Below are maximum zone-centre phonon frequency without LO shift and elastic constant C44 of 13 crystals that contain tin. All values were calculated with SevenNet-l3i5 in SevenNet. Whether each of these crystals can be made is beyond what these calculations show. Some are known only on paper.

| crystal | structure | max. phonon at Γ, no LO shift (cm⁻¹) | C44 (GPa) |
|---|---|---|---|
| Cu3AuSn4 | P-3m1 | 189.68 | 27 |
| Ca2ZrSnO6 | P4/mmm | 818.73 | 64 |
| Li2SnTeO6 | R3 | 725.80 | 88 |
| CdAuSn2 | P-6m2 | 116.75 | 8 |
| ZrSn2PbO6 | P4/mmm | 743.10 | 39 |
| Ni9Sn2Sb | I4/mmm | 234.53 | 70 |
| CsKSn2Br6 | P4/mmm | 147.21 | 4 |
| Co3Cu3Sn2 | R-3m | 236.43 | 15 |
| Th5Sn3 | P6_3/mcm | 131.81 | 13 |
| AgPd2Sn | R3m | 164.79 | 9 |
| CuPd5Sn6 | P-3m1 | 200.53 | 35 |
| Zr5AgSn3 | P6_3/mcm | 194.77 | 31 |
| HgSnPb4Se6 | P-3m1 | 156.43 | 4 |

Averaged over the 3 crystals that contain oxygen, the elastic constant C44 is 64 GPa. The remaining crystals average 22 GPa. The elastic constant C44 and the maximum zone-centre phonon frequency without LO shift tend to rise together: a higher elastic constant C44 mostly comes with a higher maximum zone-centre phonon frequency without LO shift. Compare Li2SnTeO6 and Ca2ZrSnO6: the elastic constant C44 is higher for Li2SnTeO6 (88 GPa, against 64 GPa), but the maximum zone-centre phonon frequency without LO shift is lower (725.80 cm⁻¹, against 818.73 cm⁻¹).